**Calculated ionisation energy, electron affinity and minimum direct gap of films that contain bismuth**

The table lists the ionisation energy, electron affinity and minimum direct gap of 9 films that contain bismuth. All values were calculated with r2SCAN in VASP 6.6.1. Structures were relaxed beforehand with PBEsol.

```
crystal           crystal structure                     film  ionisation energy (eV)  electron affinity (eV)  minimum direct gap (eV)
LiBiTeSe(100)                Pmn2_1                    8.9 Å                   5.141                    4.17                      1.0
In3BiSb2(10-10)                   –  12 Å, Bi at the surface                   4.268                    3.64                      0.7
Bi2Sb2Te5Se(010)                 Cm                    8.6 Å                   4.942                    4.13                      0.8
Bi2Se2O(100)                 P4/nmm                    8.1 Å                   5.430                    4.42                      1.2
BaLiBi(11-20)                 P-6m2                    9.7 Å                   2.794                    2.40                      0.4
Bi4Te3S3(010)                    Cm                    4.2 Å                   5.006                    3.36                      1.7
AlGaInBiSb4(100)                I-4                   12.8 Å                   5.060                    4.33                      0.7
NaBiS2(11-20)                  R-3m                   16.1 Å                   4.955                    3.10                      1.9
Bi4Te3(11-20)                  R-3m                    9.0 Å                   4.203                    4.03                      0.4
```

Crystals with a larger electron affinity mostly have a higher ionisation energy as well. The tendency has exceptions. Compare Bi4Te3(11-20) with NaBiS2(11-20). The electron affinity of Bi4Te3(11-20) is larger, at 4.03 eV versus 3.10 eV. Its ionisation energy, at 4.203 eV versus 4.955 eV, is lower all the same. The 3 crystals that contain selenium have a mean electron affinity of 4.24 eV. The others have a mean of 3.48 eV. The electron affinity ranges from 2.40 eV for BaLiBi(11-20) to 4.42 eV for Bi2Se2O(100).